Bulk modulus and minimum optical phonon frequency for crystals of two elements

For 17 crystals of two elements, the bulk modulus and minimum optical phonon frequency below were calculated with r2SCAN using VASP.

| crystal | structure | bulk modulus (GPa) | min. optical phonon at Γ (cm⁻¹) |
|---|---|---|---|
| MgTe | R3m | 37.9 | 38 |
| ZrS2 | Fd-3m | 44.5 | 60 |
| SnS2 | Fd-3m | 45.5 | 64 |
| Mg2Ge | Pnma | 58.1 | 56 |
| YGa2 | P6/mmm | 81.9 | 53 |
| La2O3 | R-3c | 106.9 | 111 |
| PtSe | P4_2/mmc | 119.1 | 92 |
| In2Ru | Fddd | 129.8 | 42 |
| YN | P6_3/mmc | 137.7 | 167 |
| NbAs | I4_1md | 171.1 | 148 |
| Al3Ni5 | Cmmm | 187.1 | 126 |
| FePd3 | Cu3Au type | 189.2 | 131 |
| PtSi | Pnma | 190.1 | -29 |
| FeNi | P4/mmm | 193.3 | 209 |
| TiB2 | P6/mmm | 261.6 | 519 |
| HfO2 | fluorite | 278.6 | 245 |
| VB2 | P6/mmm | 297.0 | 480 |

Crystals with a higher bulk modulus mostly have a higher minimum optical phonon frequency. The tendency fails for PtSi compared with La2O3: bulk modulus 190.1 GPa against 106.9 GPa, yet minimum optical phonon frequency -29 cm⁻¹ against 111 cm⁻¹, so its minimum optical phonon frequency is lower despite its higher bulk modulus. Likewise, the bulk modulus of In2Ru is higher than that of SnS2 (129.8 GPa against 45.5 GPa), while its minimum optical phonon frequency is lower (42 cm⁻¹ against 64 cm⁻¹). The bulk modulus of PtSi (190.1 GPa) nearly matches that of FeNi (193.3 GPa), while the minimum optical phonon frequency differs clearly, -29 cm⁻¹ against 209 cm⁻¹. The bulk modulus is highest for VB2 and lowest for MgTe, at 297.0 GPa and 37.9 GPa. Phonon frequencies listed as negative are imaginary. A structure with such a mode is not stable in the form given.